This table lists the mean nearest-neighbour distance, transverse speed of sound and Young's modulus of 14 crystals of space group R3. The values were calculated with MACE-MPA-0 in MACE 0.3.16.

```
crystal      mean nearest-neighbour distance (Å)  transverse speed of sound (km/s)  Young's modulus (GPa)
Al3Ga4InO12                                1.921                               4.1                  242.7
ScGa5N6                                    1.967                               3.9                  212.8
FeNi3Si4                                   2.325                               3.8                  241.3
FeNi2TeO6                                  2.000                               3.3                  175.3
LuGa3O6                                    1.974                               3.1                  182.4
Cu2GeSnO6                                  1.976                               2.8                  138.4
KLiNb2O6                                   2.004                               2.8                   71.9
Na2NbSbO6                                  2.059                               2.8                   88.2
AlInSn2O6                                  2.025                               2.8                  127.0
Zr4TeS3O4                                  2.281                               2.7                  108.6
Gd3GaO6                                    2.124                               2.5                  125.6
La2MnCdO6                                  2.071                               2.4                  104.8
K2BiSbO6                                   2.168                               2.4                   72.8
PdPt3Te5Se3                                2.667                               1.6                   68.5
```

The highest transverse speed of sound in the table belongs to Al3Ga4InO12 (4.1 km/s). The lowest transverse speed of sound belongs to PdPt3Te5Se3 (1.6 km/s). In most cases, a higher Young's modulus goes with a higher transverse speed of sound. The trend does not hold for Gd3GaO6 and KLiNb2O6. Gd3GaO6 has a Young's modulus of 125.6 GPa, while KLiNb2O6 has 71.9 GPa. However, Gd3GaO6 has a transverse speed of sound of 2.5 km/s, which is lower than the 2.8 km/s of KLiNb2O6.

The calculations say nothing about whether a crystal can be made. Some of the crystals in this list are only on paper.